In this section we turn to 16 crystals of four elements, whose Poisson's ratio, longitudinal speed of sound, Debye temperature and Young's modulus were calculated with MACE-MPA-0 using MACE 0.3.16 and are set out in the table below.

```
crystal	structure	Poisson's ratio	longitudinal speed of sound (km/s)	elastic Debye temperature (K)	Young's modulus (GPa)
Sc2SiGeO7	Cm	0.3222	7.85	580	158.24
Hf2SiGeO8	C2/m	0.2698	6.95	587	293.76
LaYSi2O7	C2	0.3285	6.57	459	124.12
Zr4CoNi3Si4	Pm	0.2752	6.42	480	213.30
Co3PdRuSi10	Imm2	0.4208	6.22	323	79.17
NbAlCoRh	P4mm	0.3133	6.16	444	226.51
Ni2PtRuSi4	Pm	0.3176	5.83	422	195.15
NaSn2BiO6	R3	0.2769	5.15	399	146.31
La2YScO6	Pm	0.3016	5.04	348	93.49
Co2NiIrGe4	Pm	0.3097	4.85	351	164.80
MgSnSeC	Amm2	0.3205	4.82	300	75.46
CsLaNi4As4	C2/m	0.3471	3.78	226	61.02
GaCuTeSe	P4/mmm	0.2921	3.70	241	69.38
AgAuPdSn	Pmn2_1	0.4126	3.13	154	49.28
ZnSnPb2Te4	P2/m	0.3432	2.84	147	37.59
RbK3Sn2I12	P1	0.3713	1.70	73	6.51
```

A tendency can be seen between the two properties, in that a higher Young's modulus usually comes with a higher Debye temperature. The tendency does not hold everywhere. Compared with Sc2SiGeO7, NbAlCoRh has the higher Young's modulus (226.51 GPa against 158.24 GPa) but a Debye temperature that is lower, 444 K against 580 K.